Calculated elastic constant C13 and effective electron mass of crystals of space group P-4m2

For 15 crystals of space group P-4m2, elastic constant C13 and effective electron mass were calculated with PBE using VASP. The results are given below.

```
crystal,C13 (GPa),electron mass (mₑ)
Al4Sb3As,38.62,0.11
AlGaIn2P4,51.36,0.10
GaInP2,48.89,0.07
YInN2,98.29,0.21
RbScCdN2,10.31,0.25
Al2Ga3InN6,131.68,0.19
Na2LiInP2,19.08,0.08
ZrHfO4,55.07,0.89
Mg4Te3S,32.72,0.21
Cu3Ag3N2,50.00,0.61
RbMgScN2,9.77,0.38
TiSiC2,127.93,0.51
Al3Sb2As,39.48,0.11
Al2PN,94.55,0.34
InBN2,140.27,0.14
```

In this table, effective electron mass and elastic constant C13 appear unrelated. Of all entries, ZrHfO4 shows the largest effective electron mass (0.89 mₑ) and GaInP2 the smallest (0.07 mₑ). The mean effective electron mass is 0.13 mₑ among the 6 crystals that contain indium and 0.38 mₑ among the rest.